### Table of elastic constant C11, shear modulus and bulk modulus for crystals that contain tin

Calculated here with PET-OMat-S in UPET: elastic constant C11, shear modulus and bulk modulus of 10 crystals that contain tin, one row per crystal.

```
crystal,C11 (GPa),shear modulus (GPa),bulk modulus (GPa)
GeSnC14 (P-42m),550,244.0,285.43
Si7SnC8 (P3m1),415,150.4,190.05
Ni2AgSn (Heusler),139,26.8,133.36
Ba3Sn2O7 (I4/mmm),197,60.5,107.19
Cu2AgSn (Heusler),101,17.4,97.52
SnC (R-3m),206,60.2,97.31
EuSnN2 (P3m1),112,18.7,83.13
LaSn3 (Cu3Au type),88,30.4,53.04
KSnF3 (cubic perovskite),84,14.2,42.62
In3Sn (I4/mmm),40,5.0,38.17
```

On the whole, elastic constant C11 and shear modulus rise together. Where the elastic constant C11 is higher, the shear modulus is mostly higher too. An exception is EuSnN2 against LaSn3. Its elastic constant C11 is higher (112 GPa against 88 GPa), yet its shear modulus is lower (18.7 GPa against 30.4 GPa). GeSnC14 has the highest elastic constant C11 of the set, 550 GPa, while the lowest elastic constant C11 is that of In3Sn, 40 GPa. The 3 crystals that contain carbon have a mean elastic constant C11 of 390 GPa, against 109 GPa for the rest.